Minimum direct gap and effective electron mass of crystals of two elements

The table below lists the minimum direct gap and effective electron mass of 9 crystals of two elements, as calculated with r2SCAN in GPAW. The structural parameters on which these values rest were obtained in an earlier relaxation with r2SCAN+D3(BJ). The mean atomic mass is included for reference. It is derived from the composition, not calculated.

```json
[
  {"crystal": "HfSe2 (CdI2 type)", "minimum direct gap (eV)": 1.8, "electron mass (mₑ)": 0.5, "mean atomic mass (u)": 112},
  {"crystal": "HfS2 (CdI2 type)", "minimum direct gap (eV)": 2.2, "electron mass (mₑ)": 0.6, "mean atomic mass (u)": 81},
  {"crystal": "PtO2 (CdI2 type)", "minimum direct gap (eV)": 2.3, "electron mass (mₑ)": 0.9, "mean atomic mass (u)": 76},
  {"crystal": "AsI3 (R-3)", "minimum direct gap (eV)": 2.4, "electron mass (mₑ)": 0.7, "mean atomic mass (u)": 114},
  {"crystal": "BiF5 (P6_3/mmc)", "minimum direct gap (eV)": 3.0, "electron mass (mₑ)": 0.7, "mean atomic mass (u)": 51},
  {"crystal": "HfCl4 (P2/c)", "minimum direct gap (eV)": 4.4, "electron mass (mₑ)": 2.5, "mean atomic mass (u)": 64},
  {"crystal": "SbF5 (P6_3/mmc)", "minimum direct gap (eV)": 5.1, "electron mass (mₑ)": 0.8, "mean atomic mass (u)": 36},
  {"crystal": "AsF5 (P6_3/mmc)", "minimum direct gap (eV)": 5.8, "electron mass (mₑ)": 0.8, "mean atomic mass (u)": 28},
  {"crystal": "PF5 (P6_3/mmc)", "minimum direct gap (eV)": 8.6, "electron mass (mₑ)": 0.7, "mean atomic mass (u)": 21}
]
```

With 8.6 eV, PF5 shows the largest minimum direct gap of the set, while HfSe2, with 1.8 eV, shows the smallest. Crystals with a higher mean atomic mass tend, on the whole, to have a smaller minimum direct gap. The tendency does not hold for AsI3 and HfS2. With a mean atomic mass of 114 u, AsI3 exceeds HfS2 (81 u) in this respect, but its minimum direct gap of 2.4 eV is larger than that of HfS2, which is 2.2 eV. Going down the group in the series PF5 8.6 eV, AsF5 5.8 eV, SbF5 5.1 eV, BiF5 3.0 eV, the minimum direct gap falls at each step.